Results for point defects in crystals that contain sulfur: change in volume per atom and distance to the site's neighbours

I computed the change in volume per atom and distance to the site's neighbours for 8 point defects in crystals that contain sulfur with PBE+D3(BJ), using VASP 6.6.1, and collect the results in the following table.

```
crystal    crystal structure                                           defect  change in volume (%)  mean distance to neighbours (Å)
WMo3Se2S6               P3m1                                            25% N                 -3.05                           2.0490
TiSnS4                  P3m1                       Ga-doped, cell of 24 atoms                 -4.10                           2.4598
In2SeS                   R3m                       Br-doped, cell of 32 atoms                  1.71                           2.8750
ReMo3S8                 Pmm2                                         12.5% Br                  2.98                           2.6609
BaAg2S2                 C2/m  25% As, −3% biaxial strain in the (10-10) plane                  1.52                           2.5998
PtSnS4                  P3m1                                            25% N                -17.29                           2.1581
GaInS2                   R3m                       Cd-doped, cell of 28 atoms                  0.56                           2.6167
WS2                 P6_3/mmc  6.25% N, +3% biaxial strain in the (0001) plane                 -0.57                           2.0327
```

Crystals with a larger distance to the site's neighbours mostly have a larger change in volume per atom as well. Not every pair follows this. For Ga-doped TiSnS4 the distance to the site's neighbours is 2.4598 Å and for WS2 with 6.25% N it is 2.0327 Å, so Ga-doped TiSnS4 has the larger distance to the site's neighbours, yet the change in volume per atom of Ga-doped TiSnS4, -4.10 %, is smaller than that of WS2 with 6.25% N, -0.57 %. Among these crystals, the distance to the site's neighbours of Br-doped In2SeS is largest, at 2.8750 Å, while that of WS2 with 6.25% N is smallest, at 2.0327 Å.